# Computed density, formation energy and mean nearest-neighbour distance for crystals that contain titanium

This brief records the density, formation energy and mean nearest-neighbour distance calculated for 15 crystals that contain titanium. All values came from r2SCAN calculations run in VASP. These calculations did not show whether all of these crystals can be made, and some exist only on paper.

```
crystal	density (g/cm³)	formation energy (eV/atom)	mean nearest-neighbour distance (Å)
La2HfTiO7 (Imma)	6.9	-3.796	2.090
BaTiO3 (R3m)	5.9	-3.419	2.066
Ba2TiTaO6 (P4/mmm)	7.5	-3.358	2.173
Ti2NbWO8 (C222)	6.1	-2.794	1.967
Ti4NbN5 (I4/m)	6.0	-1.820	2.112
Ti3CN2 (C2/c)	5.2	-1.704	2.118
Hf2Ti4C3N3 (Cm)	8.2	-1.556	2.173
HfTiN (Pm)	9.6	-1.424	2.136
HfTiMo2N4 (Pmm2)	9.6	-1.194	2.153
Ti3AlC2 (P6_3/mmc)	4.2	-0.925	2.232
Ti2TaSiC2 (P3m1)	7.4	-0.882	2.230
TiRu (CsCl type)	8.6	-0.847	2.658
TiPd (P4/nmm)	8.1	-0.540	2.614
HfTi2NbSi8 (Pm)	5.5	-0.506	2.512
Ti2VMoSi8 (C222)	4.8	-0.469	2.492
```

For Hf2Ti4C3N3 the density was 8.2 g/cm³ and the mean nearest-neighbour distance 2.173 Å. For TiPd the density was close, at 8.1 g/cm³, but the mean nearest-neighbour distance was 2.614 Å. In this set, the mean nearest-neighbour distance did not follow the density in any clear way.